The table below lists the ionisation energy, surface energy and electron affinity of 11 films that contain strontium, calculated with PBEsol in GPAW.

| crystal | crystal structure | film | ionisation energy (eV) | surface energy (J/m²) | electron affinity (eV) |
|---|---|---|---|---|---|
| BaSrO2(110) | P4/mmm | 8.0 Å | 3.056 | 0.42 | 1.123 |
| BaSrO4(100) | Pmn2_1 | 10.1 Å | 3.404 | 0.46 | 0.978 |
| SrClF(11-20) | P6_3/mmc | 8.2 Å | 6.768 | 0.53 | 1.471 |
| Sr2Si(110) | Pnma | 4.3 Å | 2.301 | 0.54 | 2.261 |
| SrCd2Sb2(11-20) | P-3m1 | 4.7 Å | 4.485 | 0.55 | 3.145 |
| SrH2(001) | Pnma | 18.0 Å | 4.195 | 0.62 | 1.358 |
| SrTe(110) | rock salt | 14.0 Å | 4.183 | 0.64 | 2.724 |
| SrAl2Si2(11-20) | P-3m1 | 12.5 Å | 3.551 | 0.87 | 3.518 |
| Sr2TiSnO6(100) | I4/m | 8.4 Å | 6.245 | 1.16 | 3.724 |
| Sr2HfSnO6(100) | I4/m | 11.4 Å | 6.122 | 1.29 | 3.375 |
| Sr2MgWO6(100) | I4/m | 8.3 Å | 5.413 | 1.39 | 3.585 |

The surface energy ranges from 0.42 J/m² for BaSrO2(110) to 1.39 J/m² for Sr2MgWO6(100). For most of the crystals, a higher surface energy goes together with a larger electron affinity. Not all crystals follow this pattern. The surface energy is higher for SrH2(001) (0.62 J/m²) than for Sr2Si(110) (0.54 J/m²), whereas the electron affinity of SrH2(001) (1.358 eV) is smaller than that of Sr2Si(110) (2.261 eV). Averaged over the 5 crystals that contain oxygen, the surface energy is 0.94 J/m², and over the others 0.62 J/m².